## Drude plasma energy, formation energy and mean nearest-neighbour distance for crystals of space group I4/mcm

Here is what I got for 11 crystals of space group I4/mcm. The table lists their Drude plasma energy, formation energy and mean nearest-neighbour distance, all calculated with PBEsol in the unnamed plane-wave code.

<table>
<tr><th>crystal</th><th>Drude plasma energy (eV)</th><th>formation energy (eV/atom)</th><th>mean nearest-neighbour distance (Å)</th></tr>
<tr><td>Al2Ge</td><td>8.6</td><td>0.0855</td><td>2.712</td></tr>
<tr><td>CuAu2</td><td>7.6</td><td>0.0457</td><td>2.553</td></tr>
<tr><td>Na2In</td><td>5.6</td><td>-0.0707</td><td>3.191</td></tr>
<tr><td>TaSb2</td><td>4.3</td><td>-0.1142</td><td>2.884</td></tr>
<tr><td>Mg2Ge</td><td>6.9</td><td>-0.1229</td><td>2.838</td></tr>
<tr><td>AlAu2</td><td>6.5</td><td>-0.2578</td><td>2.672</td></tr>
<tr><td>Ni2B</td><td>4.9</td><td>-0.3522</td><td>2.108</td></tr>
<tr><td>TiSb2</td><td>1.6</td><td>-0.4690</td><td>2.865</td></tr>
<tr><td>Zr2Ga</td><td>4.0</td><td>-0.5110</td><td>2.798</td></tr>
<tr><td>Hf2Ge</td><td>3.8</td><td>-0.7192</td><td>2.743</td></tr>
<tr><td>Zr2Si</td><td>3.5</td><td>-0.8475</td><td>2.744</td></tr>
</table>

Crystals with a higher Drude plasma energy mostly have a higher formation energy as well, though not in every case. One case that doesn't fit is Mg2Ge compared with Na2In. The Drude plasma energy of Mg2Ge is 6.9 eV and that of Na2In is 5.6 eV, but the formation energy of Mg2Ge (-0.1229 eV/atom) is lower than the -0.0707 eV/atom of Na2In. The Drude plasma energy ranges from 1.6 eV for TiSb2 up to 8.6 eV for Al2Ge.